**Crystals that contain iodine: density, volume per atom and effective hole mass**

Let's look at 11 crystals that contain iodine. We use SIESTA with AM05 to calculate their density, volume per atom and effective hole mass, and the table sums them up.

| crystal | structure | density (g/cm³) | volume per atom (Å³) | hole mass (mₑ) |
|---|---|---|---|---|
| CsPbI3 | I4/mcm | 4.9 | 48.9 | 0.225 |
| Cs4I3Br | Im-3m | 4.4 | 46.4 | 0.931 |
| CsSnI2Cl | Pmmm | 4.2 | 42.4 | 0.368 |
| SrTlI3 | Cmcm | 5.3 | 41.8 | 2.314 |
| NaCaLaI6 | P312 | 4.3 | 41.2 | 0.780 |
| TlPbI3 | Cmcm | 6.5 | 40.5 | 0.634 |
| CsSnIBrCl | Pmmm | 4.1 | 39.9 | 0.388 |
| Pb4IBr7 | Cm | 5.4 | 38.5 | 1.371 |
| K4ICl3 | Pm-3m | 2.2 | 36.3 | 1.367 |
| Ca4IBr7 | Cm | 3.4 | 34.2 | 1.601 |
| CsPbIF2 | P4/mmm | 5.2 | 32.5 | 0.268 |

The effective hole mass runs from 0.225 mₑ for CsPbI3 up to 2.314 mₑ for SrTlI3. Sorting by effective hole mass doesn't sort the crystals by volume per atom in any clear way. Group the 5 crystals that contain caesium together, and their mean effective hole mass comes to 0.436 mₑ. The rest come to 1.345 mₑ.